Calculated elastic constant C33, elastic constant C11 and density across crystals that contain nitrogen

For 9 crystals that contain nitrogen, we calculated elastic constant C33, elastic constant C11 and density with PBE as implemented in the unnamed plane-wave code, and the results are collected below.

| crystal | structure | C33 (GPa) | C11 (GPa) | density (g/cm³) |
|---|---|---|---|---|
| BaSrCa2N2Cl2 | R3m | 93.8 | 91.75 | 3.75 |
| In4P3N | R3m | 132.5 | 103.52 | 4.95 |
| Zr3Sn3N8 | P-6 | 228.6 | 113.86 | 5.06 |
| YAlIn2N4 | I4/mmm | 339.7 | 249.70 | 6.66 |
| Ge3Sn3N8 | R-3m | 397.0 | 352.36 | 6.81 |
| Ti6NbN7 | R-3m | 485.4 | 509.92 | 5.81 |
| Zr2CN | P4/mmm | 505.9 | 462.42 | 6.88 |
| HfTaN2 | P-6m2 | 578.5 | 563.53 | 14.35 |
| TaNb5N6 | P-62m | 770.8 | 578.63 | 9.22 |

If you compare crystals two at a time, the one with the higher elastic constant C33 mostly also has the higher density. The tendency does not hold for Ti6NbN7 compared with YAlIn2N4. Although the elastic constant C33 of Ti6NbN7 is higher, at 485.4 GPa against 339.7 GPa, its density of 5.81 g/cm³ is lower than the 6.66 g/cm³ of YAlIn2N4.

With PBE, volumes usually come out a little too large, so densities come out a little too low.